## Results for crystals that contain silicon: formation energy and mean nearest-neighbour distance

For 19 crystals that contain silicon, formation energy and mean nearest-neighbour distance were calculated with PET-OMAD-S in UPET. The table sums up what came out.

\begin{tabular}{lrr}
\hline
crystal & formation energy (eV/atom) & mean nearest-neighbour distance (Å) \\
\hline
Si3N4 (P31c) & -1.2561 & 1.7331 \\
Zr2PdPtSi4 (Pm) & -0.7736 & 2.5655 \\
TiTaSi4 (P2/c) & -0.6339 & 2.5211 \\
Ti2TaNbMo2Si12 (C2) & -0.6180 & 2.5280 \\
LaAlSi (P-6m2) & -0.5774 & 2.7170 \\
Ta2MoSi6 (C222) & -0.5617 & 2.5466 \\
V2WMoSi8 (Cmm2) & -0.5361 & 2.5486 \\
VW2MoSi8 (P-1) & -0.5125 & 2.5587 \\
ZrNb3Si4 (Pmm2) & -0.4676 & 2.6282 \\
TaW4Si9Ge (I4mm) & -0.4100 & 2.6058 \\
LiSiGe (R3m) & -0.0862 & 2.4954 \\
Si5Ge (P2/m) & 0.0049 & 2.3571 \\
ZrSiGe4Sn2 (Cm) & 0.0517 & 2.5033 \\
SiGe5Sn4 (Imm2) & 0.0658 & 2.5576 \\
Si11C (Pmm2) & 0.0854 & 2.1998 \\
SiGe2Pb (Ima2) & 0.2209 & 2.4867 \\
Si3Ge4C (Pm) & 0.2543 & 2.1810 \\
SiC (C2/c) & 0.4215 & 1.7683 \\
SiPb (rock salt) & 0.4894 & 2.8876 \\
\hline
\end{tabular}

The largest mean nearest-neighbour distance in the table belongs to SiPb, at 2.8876 Å, and the smallest to Si3N4, at 1.7331 Å. There is no obvious pattern connecting mean nearest-neighbour distance with formation energy in the table. Look at TiTaSi4 and SiGe5Sn4: with mean nearest-neighbour distance at 2.5211 Å and 2.5576 Å they are close, yet the formation energy is -0.6339 eV/atom for one and 0.0658 eV/atom for the other.